# Results for point defects in crystals that contain bromine: maximum shift of a host atom and defect formation energy

Listed here are the maximum shift of a host atom and defect formation energy of 12 point defects in crystals that contain bromine, as obtained from PBEsol calculations run in Quantum ESPRESSO.

```
crystal    crystal structure                                                                        defect  max. shift of a host atom (Å)  defect formation energy (eV)
RbTiPBr2               P-6m2                                            Br-on-P antisite, cell of 35 atoms                            0.2                         -1.74
CsGeIBr2                Amm2                                            Br-on-I antisite, cell of 30 atoms                            0.1                         -0.39
CaBrF                 P4/nmm                                              O interstitial, cell of 25 atoms                            0.6                          0.53
RbBr               rock salt                                                  Rb vacancy, cell of 31 atoms                            0.1                          1.14
CsScBr2Cl               Cmmm        Cs vacancy, +2.25% biaxial strain in the (110) plane, cell of 29 atoms                            0.1                          1.25
Na2BrCl               P4/mmm                                             Li interstitial, cell of 33 atoms                            0.5                          1.40
AgBr               rock salt                                             Cu interstitial, cell of 33 atoms                            0.2                          1.58
Ti2SnBrN3             P4/mmm                                     N vacancy (5-fold site), cell of 27 atoms                            0.8                          1.69
Ca2BrN                  R-3m  Br interstitial, +2.25% biaxial strain in the (0001) plane, cell of 29 atoms                            0.5                          2.24
KBr                CsCl type                                                   K vacancy, cell of 31 atoms                            0.2                          4.04
K2BrCl                P4/mmm                                                  Br vacancy, cell of 31 atoms                            0.0                          4.21
Ti2BrN2F                   –                             Ti vacancy (4-fold site), sheet, cell of 23 atoms                            1.0                          9.99
```

In this table, the maximum shift of a host atom and the defect formation energy show no clear relation.